For this exercise I calculated the mean nearest-neighbour distance, band gap, layer spacing and interlayer binding energy of 7 sheets that contain selenium with LDA, running CP2K, and collected the results in the table below.

| crystal | form | mean nearest-neighbour distance (Å) | band gap (eV) | layer spacing (Å) | binding energy of the two layers (J/m²) |
|---|---|---|---|---|---|
| MoSe2 | parallel, Se over Mo | 2.51 | 1.1 | 6.372 | 0.235 |
| Sc2GeTe2Se2 | turned 180°, Se over Te | 2.68 | 0.0 | 14.132 | 0.126 |
| MoTeSe | turned 180°, Te over Mo | 2.58 | 0.7 | 6.658 | 0.263 |
| Ga2SeS | turned 180°, Se over Ga | 2.38 | 1.7 | 7.765 | 0.155 |
| ScGe2SbSe5 | parallel, Se over Sb | 2.71 | 0.0 | 15.812 | 0.201 |
| BiSbTeSe2 | turned 180°, Se over Se | 2.88 | 0.6 | 10.649 | 0.108 |
| GaInSe2 | turned 180°, Se over a hollow | 2.54 | 0.9 | 8.007 | 0.157 |

A larger mean nearest-neighbour distance tends to come with a smaller band gap here, although the pattern is not strict. Among the exceptions I count BiSbTeSe2 and Sc2GeTe2Se2. Here the crystal with the larger mean nearest-neighbour distance, BiSbTeSe2 (2.88 Å against 2.68 Å), has the larger band gap (0.6 eV against 0.0 eV).